Using VASP, the maximum atomic spin moment and gap between filled and empty levels of the 8 point defects in crystals that contain silicon collected in this table were computed with HSE06. Structural relaxation had been carried out separately with PBE, prior to the calculations reported here.

| crystal | crystal structure | defect | max. spin moment of an atom (μB) | gap between filled and empty levels (eV) |
|---|---|---|---|---|
| SiGeO4 | P2/c | Ge vacancy, cell of 23 atoms | 0.64 | 0.5 |
| SiGe5N8 | Pm | Ge vacancy (site 4 of 5), cell of 41 atoms | 0.63 | 1.6 |
| Si2GeN4 | I-42d | Si vacancy, cell of 27 atoms | 0.55 | 1.5 |
| Hf3Si3N8 | R3 | 12.5% C | 0.39 | 1.8 |
| TiSi5C6 | P3m1 | Sc-doped, cell of 48 atoms | 0.30 | 0.3 |
| SiC7 | P-42m | Si vacancy, +0.8% biaxial strain in the (001) plane, cell of 31 atoms | 0.28 | 0.0 |
| Si3N4 | I-43d | N vacancy, cell of 27 atoms | 0.10 | 0.0 |
| Si3Ge3N8 | C2 | Ga-doped, cell of 28 atoms | 0.08 | 0.0 |

There is a general tendency for the maximum atomic spin moment to be larger where the gap between filled and empty levels is larger. This does not hold for Hf3Si3N8 with 12.5% C compared with the Ge vacancy in SiGeO4. With a larger gap between filled and empty levels, 1.8 eV versus 0.5 eV, Hf3Si3N8 with 12.5% C nonetheless has a smaller maximum atomic spin moment, 0.39 μB versus 0.64 μB.